## Mean nearest-neighbour distances of crystals of four elements

The table that follows gathers 19 crystals of four elements together with their mean nearest-neighbour distances. The values are not measured but calculated, with PBE as implemented in GPAW 26.7.0. I have included the mean atomic mass for reference. It is taken from the formula, not computed.

| crystal | mean nearest-neighbour distance (Å) | mean atomic mass (u) |
|---|---|---|
| Al3NiAgIr (P4mm) | 2.5888 | 73 |
| TaNb2CN2 (Immm) | 2.1940 | 68 |
| KHfPBr2 (P-6m2) | 2.7492 | 82 |
| TiSnAs2S2 (Imm2) | 2.5330 | 63 |
| ScAlGa2Se6 (R3) | 2.5650 | 69 |
| Ta3NbAs3P (C2) | 2.5863 | 111 |
| CuBiTeSe (Pmc2_1) | 2.5437 | 120 |
| Al4CuIrRu2 (Pmmm) | 2.5750 | 71 |
| LiScCoH5 (P4/nmm) | 1.7234 | 14 |
| Al5InAs3P3 (P1) | 2.4231 | 47 |
| Cd2SiGeO6 (R3) | 1.9156 | 42 |
| Al2In2BP5 (Cm) | 2.2659 | 45 |
| Ti2SnPbS6 (P4/mmm) | 2.5729 | 61 |
| Y2GaSn2As (Amm2) | 2.9751 | 93 |
| Ta2NbWSe8 (P2/m) | 2.5512 | 106 |
| CoCuAs2P2 (P-1) | 2.2941 | 56 |
| Ga2In4Sb3As3 (P-4m2) | 2.6650 | 99 |
| ZnSnTeC (I2_12_12_1) | 2.3000 | 81 |
| TiCoSi2Ge2 (R3m) | 2.4023 | 51 |

The largest mean nearest-neighbour distance in the table belongs to Y2GaSn2As and the smallest to LiScCoH5. I find that mean atomic mass and mean nearest-neighbour distance tend to rise together: where the mean atomic mass is higher, the mean nearest-neighbour distance is usually larger as well. A counterexample: CuBiTeSe (mean atomic mass 120 u, mean nearest-neighbour distance 2.5437 Å) and Al3NiAgIr (mean atomic mass 73 u, mean nearest-neighbour distance 2.5888 Å). The mean atomic mass of CuBiTeSe is higher, yet its mean nearest-neighbour distance is smaller.